Calculated layer spacing, mean nearest-neighbour distance and minimum direct gap across sheets that contain tellurium

The values of layer spacing, mean nearest-neighbour distance and minimum direct gap in the table come from PBE+D3(BJ) calculations in VASP 6.6.1 on 11 sheets that contain tellurium.

```
crystal                            form  layer spacing (Å)  mean nearest-neighbour distance (Å)  minimum direct gap (eV)
GaInTeSe        turned 180°, Te over In              8.387                                 2.65                    1.122
Sb2TeSe2                       3 layers              9.589                                 2.91                    0.334
GaGeTe                         2 layers             11.545                                 2.52                    0.594
ScSbTe3         turned 180°, Te over Te             10.870                                 2.92                    0.164
Sc2Te2Se        turned 180°, Te over Se             10.347                                 2.77                    0.970
W2MoTeS5                       2 layers              6.318                                 2.44                    1.208
BiSbTe3         turned 180°, Te over Bi             10.292                                 3.05                    0.567
WTeSe     turned 180°, Te over a hollow              6.771                                 2.61                    0.949
Bi2Te3                         2 layers             10.165                                 3.10                    0.590
InTe            turned 180°, Te over In              8.801                                 2.82                    1.085
MoTe2              parallel, Te over Te              7.635                                 2.72                    1.171
```

The minimum direct gap ranges from 0.164 eV for ScSbTe3 to 1.208 eV for W2MoTeS5. Crystals with a larger minimum direct gap mostly have a smaller layer spacing. An exception is GaGeTe, whose minimum direct gap of 0.594 eV is larger than that of Sb2TeSe2 (0.334 eV), while its layer spacing, 11.545 Å, is larger than that of Sb2TeSe2, 9.589 Å. The mean minimum direct gap reaches 0.355 eV among the 3 crystals that contain antimony and 0.961 eV among the rest.